Calculated density, lattice parameter b, effective electron mass and effective hole mass for 6 crystals of space group P2 are tabulated here. Method: PBE, program: Quantum ESPRESSO.

\begin{tabular}{lrrrr}
\hline
crystal & density (g/cm³) & b (Å) & electron mass (mₑ) & hole mass (mₑ) \\
\hline
LuYTa2O8 & 8.4 & 5.6178 & 2.6 & 1.792 \\
Y2TaNbO8 & 6.4 & 5.5045 & 3.4 & 1.870 \\
LaYTa2O8 & 7.4 & 5.6677 & 1.8 & 2.305 \\
Li2ZnSi2O6 & 2.7 & 5.8036 & 0.5 & 2.390 \\
Li2ZnSiGeO6 & 3.0 & 5.9738 & 0.5 & 2.999 \\
Li2ZnGe2O6 & 3.3 & 6.0800 & 0.4 & 4.014 \\
\hline
\end{tabular}

Of all entries, LuYTa2O8 has the highest density at 8.4 g/cm³, while Li2ZnSi2O6 has the lowest at 2.7 g/cm³. Crystals with a higher density mostly have a smaller effective hole mass.

Li2ZnGe2O6 and Li2ZnSi2O6 run against this: Li2ZnGe2O6 has the higher density (3.3 g/cm³ against 2.7 g/cm³), yet its effective hole mass is larger, 4.014 mₑ against 2.390 mₑ. Mean density: 7.4 g/cm³ for the 3 crystals that contain tantalum, 3.0 g/cm³ for the rest.